The table below lists the mean nearest-neighbour distance and minimum direct gap of 12 crystals of space group Cmcm that contain oxygen, calculated with LDA in SIESTA 5.4.2.

| crystal | mean nearest-neighbour distance (Å) | minimum direct gap (eV) |
|---|---|---|
| BaBiClO2 | 2.4976 | 3.25 |
| PbBiClO2 | 2.4761 | 1.85 |
| BaZnSO | 2.2547 | 2.49 |
| Pb2O3 | 2.2502 | 0.91 |
| Sn2O3 | 2.1430 | 1.40 |
| Pb3SeO6 | 2.0011 | 1.22 |
| CuAgO | 1.9900 | 0.98 |
| LiTaO3 | 1.8814 | 3.68 |
| LiCuO | 1.8261 | 1.24 |
| WO3 | 1.8168 | 1.02 |
| WMoO6 | 1.8157 | 0.27 |
| CaSO4 | 1.6248 | 6.73 |

No clear tendency links the minimum direct gap to the mean nearest-neighbour distance in this table.